Using the unnamed code with PBEsol, Young's modulus, elastic constant C44, Debye temperature and minimum optical phonon frequency were calculated for 20 crystals that contain indium. The table gives the results.

```
crystal       structure  Young's modulus (GPa)  C44 (GPa)  elastic Debye temperature (K)  min. optical phonon at Γ (cm⁻¹)
PaInRu2         Heusler                     72         27                            181                               98
ScGa2InO6         P-3m1                    213         99                            554                               95
YIn3         Cu3Au type                     79         32                            232                               94
In2Ni6C           Fm-3m                    152         69                            360                               94
LiInCo4Se8        F-43m                     85         42                            285                               94
KInSe2             R-3m                     53         21                            230                               90
ScGaIn2O6         P-6m2                    179         76                            485                               77
GaIn4N5            R-3m                    226         99                            470                               73
GaInSb2            R-3m                     44         34                            172                               72
AlInCdO4            R3m                    107         24                            365                               69
In2Ir            I4/mcm                    121         52                            242                               65
InAu2Pd            P3m1                     70         43                            169                               54
AlGa2In2As5       I-4m2                     87         44                            293                               46
MgInAsSe            R3m                     53         16                            235                               45
Y2Sc5InN8        P4/mmm                    331        138                            720                               41
GaIn5As6           P31m                     71         23                            245                               40
GaIn2As3           P3m1                     76         26                            259                               38
InCdSbS             R3m                     48         16                            199                               35
In5As3P2            R3m                     74         25                            257                               32
In6SbAs5           P3m1                     63         22                            225                               25
```

A higher Debye temperature tends to come with a higher Young's modulus in this set. Not every pair fits. MgInAsSe has 235 K for the Debye temperature and PaInRu2 has 181 K, but the Young's modulus of MgInAsSe (53 GPa) is lower than that of PaInRu2 (72 GPa). Between GaInSb2 (44 GPa) and Y2Sc5InN8 (331 GPa) lies the whole spread of Young's modulus in this table. Not all of these crystals are known to be makeable. The calculations do not tell, and some exist only on paper.